For 8 point defects in crystals that contain lanthanum, the distance to the site's neighbours and change in volume per atom were calculated with PBEsol in the unnamed code and are given in the table.

| crystal | crystal structure | defect | mean distance to neighbours (Å) | change in volume (%) |
|---|---|---|---|---|
| LaAsO4 | I4_1/a | P-doped, cell of 60 atoms | 1.5620 | -0.65 |
| La3FeO6 | R3 | 16.7% N | 1.7678 | -0.88 |
| LaYNb2O8 | C2 | 10% Zr | 2.0129 | 0.29 |
| LaBi2IO4 | P4/mmm | Mg-doped, cell of 32 atoms | 2.0725 | -0.01 |
| La2Al2I | P6_3/mmc | 25% S | 3.0764 | -2.60 |
| LaAs | rock salt | 25% Sn | 3.1000 | 4.48 |
| La3Co4Sn13 | Pm-3n | Al-doped, cell of 40 atoms | 3.1974 | -0.56 |
| LaMgGa | P-62m | Li-doped, cell of 27 atoms | 3.2273 | -0.64 |

Sorting by change in volume per atom gives no recognisable order in distance to the site's neighbours. Nearly equal change in volume per atom does not mean nearly equal distance to the site's neighbours. For P-doped LaAsO4 and Li-doped LaMgGa the change in volume per atom is -0.65 % and -0.64 %, the distance to the site's neighbours 1.5620 Å and 3.2273 Å. Change in volume per atom ranges from -2.60 % for La2Al2I with 25% S to 4.48 % for LaAs with 25% Sn.